# Crystals that contain cadmium: density and band gap from calculation

Using r2SCAN as implemented in the unnamed code, we computed the density and band gap of 14 crystals that contain cadmium, and the table shows them side by side.

| crystal | structure | density (g/cm³) | band gap (eV) |
|---|---|---|---|
| Cd3Ni | Cu3Au type | 9.373 | 0.0 |
| CdHg3Se4 | Cm | 7.270 | 0.0 |
| ZnCdSi2Bi4 | I-4 | 6.915 | 0.0 |
| CdSiBi2 | I-42d | 6.892 | 0.0 |
| LaCdNiSi | Cmmm | 6.847 | 0.0 |
| HgCdSe2 | Pmn2_1 | 6.696 | 0.2 |
| CdSnO2 | P4mm | 6.316 | 0.8 |
| Cd4HgTe5 | Imm2 | 6.059 | 0.8 |
| CdPbTeSe | P3m1 | 5.788 | 1.0 |
| Be2Cd2Te3Se | C2 | 5.498 | 2.0 |
| MgCd5Te6 | P3m1 | 5.338 | 1.4 |
| Cd6TeSe2S3 | Cm | 5.215 | 0.9 |
| Cd6SeS5 | Cm | 4.876 | 1.4 |
| CdP4 | P2_1/c | 3.793 | 0.6 |

Of all the crystals listed, Cd3Ni has the highest density (9.373 g/cm³) and CdP4 the lowest density (3.793 g/cm³). Crystals with a higher density tend to have a smaller band gap. One pair that goes against it is CdPbTeSe and CdP4. Although CdPbTeSe has the higher density, 5.788 g/cm³ compared with 3.793 g/cm³, its band gap of 1.0 eV is larger than the 0.6 eV of CdP4.